**Crystals of the Cu3Au type that contain silver: bulk modulus, density of states near the Fermi level and lattice parameter a**

This table covers 7 crystals of the Cu3Au type that contain silver. Its columns give the bulk modulus, density of states near the Fermi level and lattice parameter a, computed with r2SCAN using the unnamed plane-wave code.

```
crystal  bulk modulus (GPa)  DOS within 0.2 eV of the Fermi level (states/eV per atom)  a (Å)
InAg3                  90.7                                                        0.3  4.188
CoAg3                 111.4                                                        0.3  4.014
CuAg3                 114.8                                                        0.3  3.990
Ag3Pt                 136.5                                                        0.3  4.051
AgAu3                 141.2                                                        0.3  4.115
AgPt3                 221.7                                                        0.9  3.969
AgMo3                 235.7                                                        0.5  3.975
```

Now compare the lattice parameter a with the density of states near the Fermi level. Crystals whose lattice parameter a is larger mostly have a lower density of states near the Fermi level. This is a tendency, not a strict rule. Compare AgPt3 and AgMo3. Their lattice parameter a is nearly the same, 3.969 Å and 3.975 Å. Their density of states near the Fermi level is clearly different, 0.9 states/eV per atom and 0.5 states/eV per atom.